For 12 point defects in crystals that contain titanium, gap between filled and empty levels and maximum atomic spin moment were calculated with PBE+U in SIESTA and are tabulated below. Structures were relaxed beforehand with PBEsol.

```
crystal     crystal structure                                           defect  gap between filled and empty levels (eV)  max. spin moment of an atom (μB)
BaSrTi2O6                P4mm        O vacancy (site 4 of 4), cell of 29 atoms                                     0.000                             0.430
SrCaTi2O6                Cmcm                                           25% Fe                                     0.000                             3.590
Ba2SrTi3O9               Amm2        O vacancy (site 1 of 6), cell of 29 atoms                                     0.000                             0.328
HfTiO4               P2_12_12                     Ti vacancy, cell of 23 atoms                                     0.000                             0.666
ZrTiO4                 Pmc2_1                Ti interstitial, cell of 25 atoms                                     0.463                             1.141
ZrHfTi2O8                  Pm       Ti vacancy (site 1 of 2), cell of 23 atoms                                     0.515                             0.974
BaTiO3                    R3m                                          4.76% N                                     0.515                             0.730
ZrTi2Pb3O9                 Pm                       Fe-doped, cell of 30 atoms                                     0.581                             3.527
TiSi2O6                  C222                       Ta-doped, cell of 36 atoms                                     0.958                             0.803
HfTi3O8                  C222                        N-doped, cell of 36 atoms                                     0.993                             0.658
LuScTi2O7                  C2                                            25% V                                     1.404                             0.909
TiO2                 I4_1/amd  10% V, +0.75% biaxial strain in the (001) plane                                     1.737                             0.925
```

No clear link between the gap between filled and empty levels and the maximum atomic spin moment appears here.